Each row below is one of 9 crystals of space group P4/mmm, with its elastic constant C11 and formation energy as calculated by SevenNet using SevenNet-l3i5.

<table>
<tr><th>crystal</th><th>C11 (GPa)</th><th>formation energy (eV/atom)</th></tr>
<tr><td>Mn2CoPd</td><td>229.8</td><td>-0.1586</td></tr>
<tr><td>Ta2CuPt</td><td>205.5</td><td>-0.1946</td></tr>
<tr><td>Sn2SeS</td><td>82.8</td><td>-0.4105</td></tr>
<tr><td>ZrSn2PbO6</td><td>208.8</td><td>-1.4664</td></tr>
<tr><td>CsPbBrCl2</td><td>44.5</td><td>-1.5061</td></tr>
<tr><td>RbLaRu2O6</td><td>270.4</td><td>-1.6467</td></tr>
<tr><td>TiAlBi2O6</td><td>278.2</td><td>-1.9809</td></tr>
<tr><td>NaLaZr2O6</td><td>288.8</td><td>-3.0860</td></tr>
<tr><td>LaYAl2O6</td><td>316.4</td><td>-3.2472</td></tr>
</table>

Among the crystals in the table, Mn2CoPd has the highest formation energy at -0.1586 eV/atom, and LaYAl2O6 has the lowest at -3.2472 eV/atom. Looking at elastic constant C11 and formation energy side by side, most crystals with a higher elastic constant C11 show a lower formation energy. The trend does not hold for Mn2CoPd and CsPbBrCl2. Mn2CoPd has a higher elastic constant C11 than CsPbBrCl2 (229.8 GPa and 44.5 GPa). Its formation energy of -0.1586 eV/atom is still higher than the -1.5061 eV/atom of CsPbBrCl2. Although Ta2CuPt and ZrSn2PbO6 match closely in elastic constant C11, at 205.5 GPa and 208.8 GPa, they differ clearly in formation energy, at -0.1946 eV/atom and -1.4664 eV/atom.